Calculated with LDA in SIESTA 5.4.2, the band gap and electron affinity of 10 films that contain aluminium are set out below. All crystal structures were relaxed beforehand with PBE.

```json
[
  {"crystal": "Al2InSb2As(11-20)", "crystal structure": "P3m1", "film": "8.7 Å", "band gap (eV)": 0.91, "electron affinity (eV)": 4.045},
  {"crystal": "AlInCu2Se4(11-20)", "crystal structure": "P-3m1", "film": "3.9 Å", "band gap (eV)": 1.99, "electron affinity (eV)": 3.848},
  {"crystal": "GaAlAs2(100)", "crystal structure": "P-4m2", "film": "18.3 Å", "band gap (eV)": 0.93, "electron affinity (eV)": 4.252},
  {"crystal": "Al2O3(0001)", "crystal structure": "R-3c", "film": "10.9 Å", "band gap (eV)": 4.81, "electron affinity (eV)": 2.084},
  {"crystal": "GaAlSb2(010)", "crystal structure": "Cm", "film": "8.8 Å", "band gap (eV)": 0.77, "electron affinity (eV)": 4.021},
  {"crystal": "AlIn2SbAs2(100)", "crystal structure": "Imm2", "film": "4.4 Å", "band gap (eV)": 1.32, "electron affinity (eV)": 3.930},
  {"crystal": "AlGaInAs3(010)", "crystal structure": "Imm2", "film": "6.2 Å", "band gap (eV)": 0.31, "electron affinity (eV)": 4.862},
  {"crystal": "AlIn2N3(100)", "crystal structure": "Cmc2_1", "film": "15.4 Å", "band gap (eV)": 0.82, "electron affinity (eV)": 4.582},
  {"crystal": "AlGaTlP3(010)", "crystal structure": "Imm2", "film": "6.0 Å", "band gap (eV)": 0.32, "electron affinity (eV)": 4.952},
  {"crystal": "AlGa2SbAs2(010)", "crystal structure": "Cm", "film": "4.2 Å", "band gap (eV)": 1.49, "electron affinity (eV)": 3.827}
]
```

The values of band gap span the interval between AlGaInAs3(010), with 0.31 eV, and Al2O3(0001), with 4.81 eV. There is a general tendency for a larger electron affinity to be accompanied by a smaller band gap. The tendency does not hold for GaAlAs2(100) and GaAlSb2(010). Here the crystal with the larger electron affinity, GaAlAs2(100) (4.252 eV against 4.021 eV), has the larger band gap (0.93 eV against 0.77 eV). Averaged over the 5 crystals that contain gallium, the band gap is 0.76 eV. For the others the mean is 1.97 eV.